Each row is one of 6 crystals that contain aluminium. The columns hold maximum zone-centre phonon frequency without LO shift and volume per atom. The values come from HSE03 calculations run in the unnamed code.

```
crystal	structure	max. phonon at Γ, no LO shift (cm⁻¹)	volume per atom (Å³)
AlPt	CsCl type	215.90	14.42
AlNi	CsCl type	290.51	11.77
MnAlNi2	Heusler	302.93	12.51
Al3Ni2Rh	P-3m1	346.13	12.34
Al3Ni2Ru	P-3m1	363.56	12.28
AlWO4	Cmmm	901.00	9.86
```

The volume per atom ranges from 9.86 Å³ for AlWO4 to 14.42 Å³ for AlPt. The maximum zone-centre phonon frequencies without LO shift mostly run against the volumes per atom. A crystal with a larger volume per atom usually has a lower maximum zone-centre phonon frequency without LO shift. Al3Ni2Rh and AlNi are one exception to this. The volume per atom of Al3Ni2Rh is larger (12.34 Å³ against 11.77 Å³). Its maximum zone-centre phonon frequency without LO shift is higher (346.13 cm⁻¹ against 290.51 cm⁻¹).